**Calculated distance to the site's neighbours and change in volume per atom of point defects in crystals that contain germanium**

The following values of the distance to the site's neighbours and change in volume per atom refer to 13 point defects in crystals that contain germanium and were obtained from PBE calculations performed with VASP.

```
crystal,crystal structure,defect,mean distance to neighbours (Å),change in volume (%)
VGe3,Pm-3n,16.7% Si,2.9363,-3.09
GeS,R3m,"6.25% Sb, −3% biaxial strain in the (0001) plane",2.7379,7.16
MgGeP2,I-42d,"Sb-doped, cell of 32 atoms",2.7039,1.88
Si3Ge2C,P3m1,5.56% Sb,2.6625,1.80
Ni2Ge,P6_3/mmc,25% Cd,2.6367,4.40
Co8Si7Ge,R3,6.25% Ru,2.6050,1.53
Si13Ge,R3m,2.56% Ga,2.4195,0.33
ZnGeAs2,I-42d,12.5% Cu,2.3905,-0.93
Si3Ge2Sn2C3,P3m1,"Sb-doped, cell of 30 atoms",2.2255,0.68
SiGe2Sn,Pm,"C-doped, cell of 24 atoms",2.2139,-4.96
Si3GeSn2N8,Pm,"Bi-doped, cell of 28 atoms",2.1615,7.38
ZrHfGe2O8,I-4,"Nb-doped, cell of 24 atoms",1.9486,2.02
SnGeSiC,P3m1,11.1% N,1.8432,0.42
```

Of all entries, the distance to the site's neighbours is largest for VGe3 with 16.7% Si and smallest for SnGeSiC with 11.1% N, the values being 2.9363 Å and 1.8432 Å respectively. Within this table, the change in volume per atom and the distance to the site's neighbours show no clear relation to each other. Separating the 4 crystals that contain tin from the others gives mean distance to the site's neighbours values of 2.1110 Å and 2.5601 Å respectively.